Let us work through a set of 10 point defects in crystals that contain phosphorus. Their density of states near the Fermi level and defect formation energy were calculated with SIESTA at the PBE level and are listed below.

| crystal | crystal structure | defect | DOS within 0.4 eV of the Fermi level (states/eV per atom) | defect formation energy (eV) |
|---|---|---|---|---|
| Sc2PBr3 | P4/mmm | H interstitial, cell of 25 atoms | 0.263 | -1.0 |
| Au2PbP2 | Cmcm | Pb vacancy, cell of 29 atoms | 0.339 | 0.7 |
| AlMo4P2C | P-3m1 | Mo vacancy (next to 3 P), cell of 31 atoms | 0.677 | 1.3 |
| ScRuP | P-62m | Ru vacancy, cell of 26 atoms | 0.357 | 1.3 |
| WMoAsP3 | Cm | W vacancy, cell of 35 atoms | 0.342 | 1.8 |
| ZrTiPTe2 | – | Te vacancy (next to 1 Ti and 2 Zr), sheet, cell of 19 atoms | 0.499 | 2.0 |
| AlGa5P2N4 | P3m1 | Al-on-P antisite (next to 4 Ga), cell of 36 atoms | 0.100 | 2.1 |
| Ga2PN | R3m | Ga-on-P antisite, cell of 28 atoms | 0.165 | 2.2 |
| Na2Re2AsP | P4mm | P vacancy, +3% biaxial strain in the (001) plane, cell of 23 atoms | 0.602 | 3.6 |
| LaRu2P2 | I4/mmm | Ru-on-La antisite, cell of 25 atoms | 0.437 | 3.9 |

The density of states near the Fermi level ranges from 0.100 states/eV per atom for the Al-on-P antisite in AlGa5P2N4 up to 0.677 states/eV per atom for the Mo vacancy in AlMo4P2C. There is no obvious tendency linking density of states near the Fermi level and defect formation energy among these crystals. We treat the defects as neutral and take the energies for atoms exchanged with the pure elements.